Calculations with PBE in Quantum ESPRESSO 7.5 gave the band gap, density, volume per atom and formation energy of 15 crystals of four elements, which are listed here.

\begin{tabular}{lrrrrr}
\hline
crystal & structure & band gap (eV) & density (g/cm³) & volume per atom (Å³) & formation energy (eV/atom) \\
\hline
Cr2WMoN4 & P3m1 & 0.00 & 9.9 & 9.21 & -0.373 \\
ZrHfPb2O6 & P4/mmm & 2.36 & 8.9 & 14.55 & -2.482 \\
ZrNb2Ru2N5 & Imm2 & 0.00 & 8.6 & 10.61 & -0.521 \\
Zr2HfNi3Sn3 & Imm2 & 0.46 & 8.5 & 19.31 & -0.666 \\
NiPdSiGe & Pm & 0.00 & 7.6 & 14.46 & -0.383 \\
Sr2HfSnO6 & I4/m & 3.90 & 6.8 & 13.82 & -2.758 \\
VCo2MoSi2 & P-4m2 & 0.00 & 6.5 & 13.73 & -0.370 \\
KLaRu2O6 & P4/mmm & 0.00 & 6.4 & 12.40 & -1.694 \\
Sr2ZrHfO6 & P4/mmm & 3.53 & 6.3 & 14.36 & -3.295 \\
Sr2ZrSnO6 & Fm-3m & 3.98 & 5.6 & 14.17 & -2.729 \\
ScGaCu2O4 & P2/m & 1.38 & 5.2 & 12.23 & -1.802 \\
Ga3InSbAs3 & Amm2 & 0.00 & 5.2 & 26.83 & -0.214 \\
CoNi2RuSi8 & Cm & 0.00 & 5.1 & 13.63 & -0.381 \\
Ga3InAsP3 & Amm2 & 0.69 & 4.5 & 22.89 & -0.350 \\
LiMnPO4 & R-3 & 1.88 & 3.0 & 12.22 & -2.044 \\
\hline
\end{tabular}

For the 3 crystals that contain strontium, the mean band gap is 3.80 eV. For the remaining crystals it is 0.56 eV. As a rule, though with exceptions, the crystals with a larger band gap have a lower formation energy. The tendency does not hold for Ga3InAsP3 and ZrNb2Ru2N5. Although Ga3InAsP3 has the larger band gap, 0.69 eV compared with 0.00 eV, its formation energy of -0.350 eV/atom is higher than the -0.521 eV/atom of ZrNb2Ru2N5.